# Point defects in crystals that contain arsenic: distance to the site's neighbours and change in volume per atom

Here you find 10 point defects in crystals that contain arsenic with their distance to the site's neighbours and change in volume per atom, all calculated with PBEsol using VASP 6.6.1.

```
crystal     crystal structure                                             defect  mean distance to neighbours (Å)  change in volume (%)
Mg3SbAs                  Pmm2                                             25% Ge                           2.6981                 -2.80
Ga4In2AsP5                 Pm                                             10% Ge                           2.4349                  1.06
B6As                     R-3m                          C-doped, cell of 28 atoms                           1.7757                 -0.82
Al2SbAs                 P-4m2                                             25% Sn                           2.6289                  0.09
Ga2SbAs                  Pmm2    25% Ge, −0.8% biaxial strain in the (100) plane                           2.4448                 -1.72
AlGa2As2P               I-4m2                         Si-doped, cell of 30 atoms                           2.3799                 -0.32
Ag3AsS3                   R3c                         Si-doped, cell of 28 atoms                           2.2132                 -1.84
RbZn4As3               P4/mmm                         Si-doped, cell of 32 atoms                           2.5271                 -1.04
Al3In2As5                 R3m                                           11.1% Ge                           2.5433                  0.92
Rb2Ca2SbAs               P4mm  12.5% Ba, +1.5% biaxial strain in the (001) plane                           4.0279                  0.03
```

The largest change in volume per atom in the table belongs to Ga4In2AsP5 with 10% Ge (1.06 %), the smallest to Mg3SbAs with 25% Ge (-2.80 %). Sorting the table by distance to the site's neighbours does not bring the change in volume per atom values into any recognizable order.